**Properties of crystals that contain vanadium: formation energy and maximum atomic spin moment**

Calculations with PBEsol in SIESTA supplied the formation energy and maximum atomic spin moment shown below for 7 crystals that contain vanadium. The mean atomic mass requires no calculation beyond the formula itself.

| crystal | structure | formation energy (eV/atom) | max. spin moment of an atom (μB) | mean atomic mass (u) |
|---|---|---|---|---|
| Li2VF6 | P4_2/mnm | -3.0664 | 0.93 | 20 |
| Ti2NbVO8 | Cmm2 | -2.9450 | 1.41 | 31 |
| V2SeO2 | I4/mmm | -1.7254 | 2.01 | 43 |
| Sr2VSbO6 | Fm-3m | -2.4414 | 1.72 | 44 |
| Li2VSe2 | I222 | -0.8065 | 2.20 | 45 |
| HfVS4 | P-4m2 | -1.0155 | 1.41 | 60 |
| V2Te3 | P-31c | -0.2728 | 2.17 | 97 |

Crystals with a higher mean atomic mass tend to have a higher formation energy as well, although the relation is not strict. Compared with V2SeO2, Sr2VSbO6 has the higher mean atomic mass (44 u against 43 u) and yet the lower formation energy (-2.4414 eV/atom against -1.7254 eV/atom). A mean formation energy of -2.3706 eV/atom is found for the 3 crystals that contain oxygen, and one of -1.2903 eV/atom for the remainder.